## Chlorine-doped crystals that contain oxygen: computed substitution energy and maximum gap near the Fermi level

For 7 chlorine-doped crystals that contain oxygen, the substitution energy and maximum gap near the Fermi level were calculated with PBE using GPAW 26.7.0. The values are given below.

```
crystal	crystal structure	defect	substitution energy (eV)	max. gap near the Fermi level (eV)
Ba2LaNbO6	C2/m	Cl-doped, cell of 30 atoms	3.200	3.2
KO	P-62m	Cl-doped, cell of 36 atoms	-0.750	2.5
TiO2	P4_2/mnm	Cl-doped, cell of 24 atoms	2.953	2.0
HfSnO4	Cmmm	Cl-doped, cell of 24 atoms	3.848	1.7
Ca4P2O	I4/mmm	Cl-doped, cell of 35 atoms	4.985	1.5
K2O	P-3	Cl-doped, cell of 27 atoms	-0.070	1.1
MgZn5O6	P3m1	Cl-doped, cell of 48 atoms	3.044	0.6
```

The highest substitution energy in the table is found for Cl-doped Ca4P2O (4.985 eV), and the lowest substitution energy for Cl-doped KO (-0.750 eV). In this set of crystals, maximum gap near the Fermi level and substitution energy do not appear to be related in any clear way. The defect energies refer to neutral defects, with atoms exchanged with the pure elements.